# Minimum optical phonon frequency, bulk modulus, c-axis Drude plasma energy and Debye temperature of crystals that contain nitrogen

The following table brings together 12 crystals that contain nitrogen, with minimum optical phonon frequency, bulk modulus, c-axis Drude plasma energy and Debye temperature for each, as calculated with PBEsol in the unnamed program.

| crystal | min. optical phonon at Γ (cm⁻¹) | bulk modulus (GPa) | c-axis Drude plasma energy (eV) | elastic Debye temperature (K) |
|---|---|---|---|---|
| Ta2VCN2 (P3m1) | 122 | 331.9 | 1.2 | 636.8 |
| TaNbN (P4/nmm) | 100 | 272.4 | 2.9 | 438.4 |
| Ta2WN3 (P-6) | 138 | 334.8 | 4.1 | 464.7 |
| HfNbCN (P3m1) | 164 | 290.4 | 4.3 | 572.4 |
| HfMoN (P3m1) | 138 | 239.5 | 4.8 | 457.0 |
| Zr2NbCN2 (P-3m1) | 143 | 277.9 | 5.9 | 702.2 |
| Zr2HfCN2 (I4/mmm) | 159 | 263.3 | 5.9 | 640.6 |
| ScZrN2 (R-3m) | 205 | 239.6 | 6.4 | 790.6 |
| Zr2HfN3 (I4/mmm) | 145 | 274.1 | 6.7 | 603.8 |
| VW2N3 (R32) | 195 | 394.6 | 6.8 | 654.5 |
| ZrHfN2 (P-6m2) | 156 | 271.5 | 7.1 | 570.5 |
| V2CN (P-6m2) | 307 | 273.4 | 7.2 | 695.5 |

In most cases, the crystals with the higher minimum optical phonon frequency are also the ones with the higher c-axis Drude plasma energy. The comparison between HfNbCN and Zr2HfN3 breaks the pattern. The minimum optical phonon frequency is 164 cm⁻¹ for HfNbCN and 145 cm⁻¹ for Zr2HfN3, but the c-axis Drude plasma energy of HfNbCN, 4.3 eV, is lower than the 6.7 eV found for Zr2HfN3.